# Calculated maximum atomic spin moment and density of states near the Fermi level for sheets that contain vanadium

We calculated the maximum atomic spin moment and density of states near the Fermi level of 12 sheets that contain vanadium with LDA in GPAW 26.7.0, and the table collects the results. A relaxation with PBE+D3(BJ) preceded these calculations and fixed the structures.

| crystal | form | max. spin moment of an atom (μB) | DOS within 0.2 eV of the Fermi level (states/eV per atom) |
|---|---|---|---|
| VS2 | parallel, S over a hollow | 0.1 | 0.9 |
| HfVS4 | 4 layers | 0.7 | 0.6 |
| HfVTe4 | 2 layers | 1.2 | 0.6 |
| TiVTe2Se2 | 2 layers | 0.9 | 0.7 |
| VSnSe4 | single layer | 0.0 | 0.4 |
| VSe2 | 3 layers | 0.0 | 0.8 |
| VPtSe3S | 2 layers | 0.8 | 0.5 |
| VRhGe2Te6 | 2 layers | 1.8 | 0.5 |
| VCl3 | 2 layers | 1.8 | 1.0 |
| VAsBr | parallel, As over Br | 0.5 | 1.0 |
| NbVSnS6 | single layer | 0.4 | 0.5 |
| VTe2 | 3 layers | 0.1 | 0.9 |

Sorting the crystals by maximum atomic spin moment gives no clear pattern in their density of states near the Fermi level.